**Table of distance to the site's neighbours, maximum gap near the Fermi level and change in volume per atom for point defects in crystals that contain tungsten**

The table lists the distance to the site's neighbours, maximum gap near the Fermi level and change in volume per atom of 8 point defects in crystals that contain tungsten, all calculated with r2SCAN in the unnamed code.

```json
[
  {"crystal": "MgWO4", "crystal structure": "P2/c", "defect": "S-doped, cell of 24 atoms", "mean distance to neighbours (Å)": 2.1670, "max. gap near the Fermi level (eV)": 2.6, "change in volume (%)": 8.75},
  {"crystal": "CaWO4", "crystal structure": "I4_1/a", "defect": "25% Ba", "mean distance to neighbours (Å)": 2.6488, "max. gap near the Fermi level (eV)": 4.7, "change in volume (%)": 7.29},
  {"crystal": "ZnWO4", "crystal structure": "P2/c", "defect": "Se-doped, cell of 24 atoms", "mean distance to neighbours (Å)": 2.3573, "max. gap near the Fermi level (eV)": 2.7, "change in volume (%)": 26.90},
  {"crystal": "SrWO4", "crystal structure": "I4_1/a", "defect": "10% Lu", "mean distance to neighbours (Å)": 2.3819, "max. gap near the Fermi level (eV)": 4.6, "change in volume (%)": -2.38},
  {"crystal": "BaWO4", "crystal structure": "I4_1/a", "defect": "12.5% Se", "mean distance to neighbours (Å)": 2.3266, "max. gap near the Fermi level (eV)": 3.5, "change in volume (%)": 15.59},
  {"crystal": "WO3", "crystal structure": "P6/mmm", "defect": "Mn-doped, cell of 24 atoms", "mean distance to neighbours (Å)": 1.8693, "max. gap near the Fermi level (eV)": 0.7, "change in volume (%)": -1.77},
  {"crystal": "WMoO6", "crystal structure": "P4cc", "defect": "N-doped, cell of 32 atoms", "mean distance to neighbours (Å)": 1.7989, "max. gap near the Fermi level (eV)": 0.6, "change in volume (%)": 0.40},
  {"crystal": "W3MoO12", "crystal structure": "P4", "defect": "Nb-doped, cell of 32 atoms", "mean distance to neighbours (Å)": 1.9224, "max. gap near the Fermi level (eV)": 0.4, "change in volume (%)": 4.74}
]
```

- The maximum gap near the Fermi level and the distance to the site's neighbours mostly go up together in this table.
- Compare BaWO4 with 12.5% Se and Se-doped ZnWO4. The maximum gap near the Fermi level of BaWO4 with 12.5% Se is larger, 3.5 eV against 2.7 eV, but its distance to the site's neighbours is smaller: 2.3266 Å against 2.3573 Å.
- The distance to the site's neighbours is largest for CaWO4 with 25% Ba and smallest for N-doped WMoO6: 2.6488 Å against 1.7989 Å.